### Volume per atom and effective hole mass for a set of crystals that contain selenium

The table lists the volume per atom and effective hole mass of 7 crystals that contain selenium, as calculated with mBEEF in VASP.

```
crystal         structure  volume per atom (Å³)  hole mass (mₑ)
GaAg2BSe2S2            C2                20.557            0.84
CdCu2SiSe2S2         Fmm2                20.911            0.54
LiGaSe2             I-42d                23.400            0.54
MgSe          zinc blende                26.162            0.63
KInSe2               R-3m                27.756            0.63
LaYSe3               Pnma                28.978            0.52
CdSe          zinc blende                29.302            0.27
```

In most cases, the volume per atom is smaller where the effective hole mass is larger. The tendency is not followed by MgSe and CdCu2SiSe2S2. Although the effective hole mass of MgSe is larger (0.63 mₑ against 0.54 mₑ), its volume per atom is larger than that of CdCu2SiSe2S2 (26.162 Å³ against 20.911 Å³). Values of effective hole mass extend from 0.27 mₑ, calculated for CdSe, up to 0.84 mₑ, calculated for GaAg2BSe2S2.